## Bromine-doped crystals: density of states near the Fermi level and distance to the site's neighbours

We consider 12 bromine-doped crystals. Their density of states near the Fermi level and distance to the site's neighbours, given in the table, are results of PBEsol calculations carried out in the unnamed code.

```
crystal     crystal structure                             defect  DOS within 0.4 eV of the Fermi level (states/eV per atom)  mean distance to neighbours (Å)
Cd4SeS3                  R-3m         Br-doped, cell of 32 atoms                                                       0.06                            2.885
AlCd2AgTe4               Pmm2         Br-doped, cell of 32 atoms                                                       0.09                            3.080
Ge                    diamond         Br-doped, cell of 54 atoms                                                       0.13                            2.764
MoP2                   Cmc2_1         Br-doped, cell of 36 atoms                                                       0.22                            2.399
TaWMoS6                     –  Br-doped, sheet, cell of 45 atoms                                                       0.29                            2.620
ScInSe2                   R3m         Br-doped, cell of 28 atoms                                                       0.31                            2.765
Cr5P4I4                  P3m1         Br-doped, cell of 26 atoms                                                       0.34                            2.588
Cu3AsS4                 I-42m         Br-doped, cell of 32 atoms                                                       0.37                            2.595
Cu3AsSe4                I-42m         Br-doped, cell of 32 atoms                                                       0.42                            2.607
Ti3Se4                 P6_3/m         Br-doped, cell of 28 atoms                                                       0.58                            2.642
LaTe3                       –  Br-doped, sheet, cell of 32 atoms                                                       0.66                            3.131
Ti5Se4                   I4/m         Br-doped, cell of 27 atoms                                                       0.71                            2.642
```

The density of states near the Fermi level is highest for Br-doped Ti5Se4, which reaches 0.71 states/eV per atom, and lowest for Br-doped Cd4SeS3, which has 0.06 states/eV per atom. No consistent connection between the density of states near the Fermi level and the distance to the site's neighbours can be discerned in these data.